**Calculated Fermi velocity and density of states near the Fermi level for crystals of space group P-6m2**

I ran WC calculations in Elk for 11 crystals of space group P-6m2. The table gives their Fermi velocity and density of states near the Fermi level. The structures were not relaxed with the method used here. That step was done with PBEsol. The mean atomic mass column comes straight from the formula, not from any calculation.

```
crystal  mean Fermi velocity (×10⁵ m/s)  DOS within 0.2 eV of the Fermi level (states/eV per atom)  mean atomic mass (u)
TiMoN2                             2.08                                                       0.35                  43.0
TiWN2                              2.39                                                       0.23                  64.9
TiNbN2                             2.44                                                       0.62                  42.2
BaAuAs                             2.64                                                       0.24                 136.4
HfMoN2                             2.85                                                       0.61                  75.6
NiRu2Mo                            3.11                                                       1.30                  89.2
LaPtSb                             3.77                                                       0.45                 151.9
SrPtSb                             6.22                                                       0.48                 134.8
TiTaSi2                            6.59                                                       0.42                  71.2
AgAu2Sn                            7.55                                                       0.51                 155.1
AlAu2Sn                           10.76                                                       0.28                 134.9
```

AlAu2Sn has the highest Fermi velocity in the table, at 10.76 ×10⁵ m/s. TiMoN2 has the lowest, at 2.08 ×10⁵ m/s. Crystals with a higher Fermi velocity mostly have a higher mean atomic mass as well. It is a tendency, not a strict rule.

TiTaSi2 and BaAuAs go against this. TiTaSi2 has the higher Fermi velocity, 6.59 ×10⁵ m/s against 2.64 ×10⁵ m/s. Yet its mean atomic mass is lower, 71.2 u against 136.4 u. For the 4 crystals that contain nitrogen, I get a mean Fermi velocity of 2.44 ×10⁵ m/s. The remaining ones give 5.81 ×10⁵ m/s.